Crystals that contain strontium: densities of states near the Fermi level

The table covers 16 crystals that contain strontium. Their densities of states near the Fermi level were not measured but calculated, using PBEsol as implemented in SIESTA. The mean atomic mass in the table was not a result of the calculations but followed from the formula.

| crystal | structure | mean atomic mass (u) | DOS within 0.2 eV of the Fermi level (states/eV per atom) |
|---|---|---|---|
| SrSi2 | I4_1/amd | 48 | 0.274 |
| SrAg2Si2 | I4/mmm | 72 | 0.286 |
| SrZrAl8 | C2/m | 39 | 0.449 |
| Sr2ScVO6 | P4/mmm | 37 | 0.111 |
| SrHfB4C4 | P4/m | 36 | 0.088 |
| SrHgF3 | R3c | 69 | 0.334 |
| SrHfNi4Si4 | C2/m | 61 | 0.634 |
| SrZnCuGe2 | I-4m2 | 72 | 0.217 |
| Sr2HfNbO6 | P4/m | 54 | 0.262 |
| SrCdO2 | P4/mmm | 58 | 0.096 |
| SrCuP | P6_3/mmc | 61 | 0.099 |
| SrHfCuO4 | I4mm | 56 | 0.098 |
| SrMoO3 | cubic perovskite | 46 | 0.348 |
| SrTaNiAs2 | I-4m2 | 95 | 0.850 |
| SrMg3 | P6_3/mmc | 40 | 0.714 |
| SrCa6Cd | P4/mmm | 55 | 1.013 |

The density of states near the Fermi level was highest for SrCa6Cd and lowest for SrHfB4C4, with values of 1.013 states/eV per atom and 0.088 states/eV per atom. In this set, the density of states near the Fermi level did not follow the mean atomic mass in any clear way. The mean density of states near the Fermi level was 0.138 states/eV per atom for the 3 crystals that contain copper and 0.420 states/eV per atom for the rest.